Below are elastic constant C44 and elastic constant C13 of 9 crystals that contain tin. All values were calculated with PBEsol in the unnamed code.

| crystal | structure | C44 (GPa) | C13 (GPa) |
|---|---|---|---|
| CaCdSnH2 | P3m1 | 25 | 25.99 |
| Sn2PbO4 | P4_2/mbc | 19 | 31.79 |
| MgSn2P2 | R-3m | 39 | 37.72 |
| GeSn2C | P6_3mc | 30 | 46.71 |
| Be2GeSnAs4 | I-4 | 58 | 47.02 |
| CoCuSn2 | P-3m1 | 70 | 81.44 |
| Zr2CoAuSn2 | R3m | 71 | 86.68 |
| Ge2SnN4 | R3m | 114 | 92.40 |
| InCu6Sn | P-6m2 | 56 | 99.64 |

Elastic constant C13 ranges from 25.99 GPa for CaCdSnH2 to 99.64 GPa for InCu6Sn. The elastic constant C13 and the elastic constant C44 tend to rise together: a higher elastic constant C13 mostly comes with a higher elastic constant C44. Compare InCu6Sn and CoCuSn2: the elastic constant C13 is higher for InCu6Sn (99.64 GPa, against 81.44 GPa), but the elastic constant C44 is lower (56 GPa, against 70 GPa).